## Poisson's ratio, minimum direct gap and Young's modulus across crystals of space group R3m

Here are Poisson's ratio, minimum direct gap and Young's modulus for 11 crystals of space group R3m. All values come from rVV10 calculations run in the unnamed plane-wave code.

| crystal | Poisson's ratio | minimum direct gap (eV) | Young's modulus (GPa) |
|---|---|---|---|
| BN | 0.2208 | 4.7 | 228.24 |
| MoSe2 | 0.2468 | 1.4 | 75.97 |
| MoTe2 | 0.2468 | 1.0 | 60.94 |
| Sb2TeSe2 | 0.2567 | 0.3 | 55.46 |
| GeTe | 0.2366 | 0.9 | 52.66 |
| Sc2TeSe2 | 0.2578 | 1.1 | 51.65 |
| GaSe | 0.2611 | 0.3 | 44.99 |
| Ga2TeSe | 0.2580 | 0.3 | 41.96 |
| Al2TeSe | 0.2606 | 1.0 | 40.68 |
| InBiS3 | 0.3494 | 1.0 | 35.36 |
| SeCO | 0.2734 | 3.8 | 12.46 |

Roughly speaking, Poisson's ratio runs against Young's modulus: a higher Young's modulus mostly goes with a lower Poisson's ratio. MoSe2 and GeTe don't fit this. The Young's modulus of MoSe2 is higher (75.97 GPa vs. 52.66 GPa), but its Poisson's ratio of 0.2468 is higher than the 0.2366 of GeTe.